Density, minimum direct gap and lattice parameter a for crystals of space group P3m1 that contain selenium

The following density, minimum direct gap and lattice parameter a of 11 crystals of space group P3m1 that contain selenium come from calculations I ran in VASP 6.6.1 with PBE+D3(BJ). Calculations of this kind do not show whether all of these crystals can be made, and some of them exist only on paper.

```json
[
  {"crystal": "ZnCdTeSe", "density (g/cm³)": 5.61, "minimum direct gap (eV)": 0.738, "a (Å)": 4.31},
  {"crystal": "YGaSe3", "density (g/cm³)": 5.03, "minimum direct gap (eV)": 0.323, "a (Å)": 4.00},
  {"crystal": "ScInSe3", "density (g/cm³)": 5.03, "minimum direct gap (eV)": 0.981, "a (Å)": 3.98},
  {"crystal": "Al8Te4Se3S", "density (g/cm³)": 3.83, "minimum direct gap (eV)": 1.142, "a (Å)": 3.88},
  {"crystal": "Sn3Se5S", "density (g/cm³)": 5.76, "minimum direct gap (eV)": 0.789, "a (Å)": 3.81},
  {"crystal": "PtSn2Se2S4", "density (g/cm³)": 6.10, "minimum direct gap (eV)": 1.212, "a (Å)": 3.70},
  {"crystal": "W2Te3Se", "density (g/cm³)": 9.95, "minimum direct gap (eV)": 0.962, "a (Å)": 3.44},
  {"crystal": "WMoTe3Se", "density (g/cm³)": 8.91, "minimum direct gap (eV)": 1.091, "a (Å)": 3.44},
  {"crystal": "MoTeSe", "density (g/cm³)": 7.66, "minimum direct gap (eV)": 0.742, "a (Å)": 3.38},
  {"crystal": "WMo3TeSe7", "density (g/cm³)": 7.85, "minimum direct gap (eV)": 1.225, "a (Å)": 3.31},
  {"crystal": "Mo4TeSeS6", "density (g/cm³)": 5.92, "minimum direct gap (eV)": 0.963, "a (Å)": 3.20}
]
```

At the top end of lattice parameter a is ZnCdTeSe with 4.31 Å. At the bottom end is Mo4TeSeS6 with 3.20 Å. I see a general tendency for the density to decrease as the lattice parameter a increases. The tendency does not hold for W2Te3Se and Mo4TeSeS6. Although W2Te3Se has the larger lattice parameter a, 3.44 Å compared with 3.20 Å, its density of 9.95 g/cm³ is higher than the 5.92 g/cm³ of Mo4TeSeS6. Taking only the 4 crystals that contain molybdenum, the mean lattice parameter a is 3.33 Å, compared with 3.87 Å for all other entries.